The surface energy, electron affinity and minimum direct gap of 10 films that contain magnesium were calculated with r2SCAN, using VASP, and are collected in the table.

```
crystal            crystal structure    film  surface energy (J/m²)  electron affinity (eV)  minimum direct gap (eV)
MgTi2O5(001)                    Cmcm  10.0 Å                  1.405                     3.6                    3.057
MgGeN2(11-20)                    R3m   8.0 Å                  1.340                     4.1                    1.015
MgZn2O3(010)                    Imm2  19.4 Å                  1.180                     4.3                    2.077
MgBi2O6(100)                P4_2/mnm   7.3 Å                  1.142                     7.1                    1.163
MgZn3Cd2O6(10-10)               P31m  15.3 Å                  0.936                     4.5                    1.370
MgZn4O5(110)                  I4/mmm   4.3 Å                  0.874                     3.5                    2.219
MgZnSe2(10-10)                  R-3m   7.7 Å                  0.659                     4.5                    0.791
MgZn4S5(100)                    Imm2   7.6 Å                  0.558                     3.2                    3.206
MgSe(110)                zinc blende   8.4 Å                  0.537                     3.1                    3.484
MgCdHg3S5(100)                  Imm2   6.2 Å                  0.396                     4.4                    1.175
```

The minimum direct gap ranges from 0.791 eV for MgZnSe2(10-10) to 3.484 eV for MgSe(110). Crystals with a larger minimum direct gap mostly have a smaller electron affinity. Compare MgZn3Cd2O6(10-10) with MgGeN2(11-20): the minimum direct gap is 1.370 eV and 1.015 eV respectively, so MgZn3Cd2O6(10-10) has the larger minimum direct gap, yet its electron affinity is larger (4.5 eV against 4.1 eV). MgBi2O6(100) (1.163 eV) and MgCdHg3S5(100) (1.175 eV) are close in minimum direct gap. Their electron affinities, 7.1 eV and 4.4 eV, are not.